Calculated density, formation energy and volume per atom for crystals with the rock-salt structure

The table below lists 9 crystals with the rock-salt structure. For each crystal it gives the density, formation energy and volume per atom. All values were calculated with LDA in SIESTA.

```
crystal  density (g/cm³)  formation energy (eV/atom)  volume per atom (Å³)
GaS                4.881                      -0.583                17.314
YSe                6.149                      -1.952                22.667
CdS                6.266                      -0.663                19.143
CdSe               7.241                      -0.508                21.945
PbS                7.814                      -0.693                25.424
AgSe               7.950                       0.006                19.513
PbSe               8.418                      -0.592                28.225
CdO                8.483                      -1.382                12.568
HgO               13.152                      -0.679                13.673
```

The volume per atom does not rise or fall in any clear way with the density. For these crystals, the two seem unrelated. The density of a crystal follows from a simple formula. It equals the mean atomic mass over the volume per atom. If the mass is in u and the volume in Å³, a factor of 1.6605 converts the result to g/cm³. Which crystal has the largest volume per atom? The answer is PbSe, with 28.225 Å³. The smallest volume per atom is found for CdO, with 12.568 Å³.

LDA usually gives volumes slightly smaller than measured ones. So its densities are slightly too high.